**Table of sheets that contain tellurium with minimum direct gap and electron affinity**

The minimum direct gap and electron affinity of 7 sheets that contain tellurium are given below. Each value is a calculated result. The calculations used LDA in PySCF. Before these calculations, the structures had been relaxed with PBE+D3(BJ).

| crystal | form | minimum direct gap (eV) | electron affinity (eV) |
|---|---|---|---|
| InTe | 2 layers | 0.95 | 4.062 |
| Sb2Te3 | 3 layers | 0.27 | 4.588 |
| BiSbTe2Se | single layer | 1.06 | 4.641 |
| BiSbTe3 | 3 layers | 0.34 | 4.692 |
| Bi2Te3 | 2 layers | 0.58 | 4.699 |
| Bi2Te2Se | parallel, Te over Se | 0.57 | 4.803 |
| BiSbTeSe2 | turned 180°, Se over Te | 0.61 | 4.915 |

In this table, the electron affinity and the minimum direct gap show no clear relation. BiSbTe2Se has the largest minimum direct gap in the table, at 1.06 eV. Sb2Te3 has the smallest, at 0.27 eV.